Table of elastic constant C11, mean nearest-neighbour distance, Young's modulus and minimum optical phonon frequency for crystals of three elements

The table below lists the elastic constant C11, mean nearest-neighbour distance, Young's modulus and minimum optical phonon frequency of 9 crystals of three elements, calculated with SevenNet-l3i5+D3(BJ) in SevenNet.

| crystal | structure | C11 (GPa) | mean nearest-neighbour distance (Å) | Young's modulus (GPa) | min. optical phonon at Γ (cm⁻¹) |
|---|---|---|---|---|---|
| CsRbCl2 | P4/mmm | 31.5 | 3.50 | 26 | 35.50 |
| CdGeCl6 | R3 | 36.4 | 2.36 | 18 | 48.16 |
| Zn3In2Te6 | P3m1 | 58.9 | 2.70 | 29 | 12.59 |
| GaIn4P5 | I-4 | 102.9 | 2.46 | 89 | 79.11 |
| Zn4CdS5 | R3m | 111.3 | 2.35 | 66 | 35.97 |
| WSnS4 | P-6m2 | 163.0 | 2.50 | 71 | 27.87 |
| ZrZnO3 | R3c | 261.4 | 2.02 | 159 | 80.77 |
| HfSiC2 | P6_3mc | 274.6 | 1.97 | 140 | 42.82 |
| ScAl5N6 | R3 | 330.6 | 1.90 | 238 | 181.36 |

On the whole, the mean nearest-neighbour distance falls as the elastic constant C11 rises: where the elastic constant C11 is higher, the mean nearest-neighbour distance is mostly smaller. One exception is WSnS4, whose elastic constant C11 of 163.0 GPa is higher than the 36.4 GPa of CdGeCl6, whilst its mean nearest-neighbour distance, 2.50 Å, is larger than 2.36 Å. With 3.50 Å, the mean nearest-neighbour distance of CsRbCl2 is the largest in this table. The mean nearest-neighbour distance of ScAl5N6, 1.90 Å, is the smallest.